The table holds calculated electron affinity, minimum direct gap and ionisation energy for 9 films with (100) faces. The method was LDA, and the program was Quantum ESPRESSO. Before these calculations, the structures had been relaxed with PBEsol.

```
crystal      crystal structure              film  electron affinity (eV)  minimum direct gap (eV)  ionisation energy (eV)
SiGe(100)                 C2/m  12.8 Å, H-capped                    3.86                      0.8                   4.650
GaInO3(100)               C2/m            12.7 Å                    5.30                      1.8                   7.061
Ga2PN(100)              Pmn2_1             7.0 Å                    3.98                      1.9                   5.826
SrTiO3(100)             I4/mcm            11.0 Å                    4.11                      2.5                   6.621
YTaO4(100)                P2_1            15.3 Å                    4.30                      2.8                   7.122
ZrHfO4(100)               Pmmn             7.1 Å                    2.67                      3.5                   6.152
HfO2(100)               rutile             4.8 Å                    3.73                      4.4                   7.939
SiO2(100)               rutile            18.9 Å                    4.30                      4.5                   8.797
Al2O3(100)                C2/m            22.9 Å                    2.81                      4.6                   7.112
```

Al2O3(100) has the largest minimum direct gap in the table, 4.6 eV. The smallest minimum direct gap belongs to SiGe(100), with 0.8 eV. There is a trend. A higher ionisation energy tends to go with a larger minimum direct gap. The trend fails for GaInO3(100) and ZrHfO4(100). Their ionisation energy values are 7.061 eV and 6.152 eV. Their minimum direct gap values are 1.8 eV and 3.5 eV. The minimum direct gap of GaInO3(100) is smaller, although its ionisation energy is higher.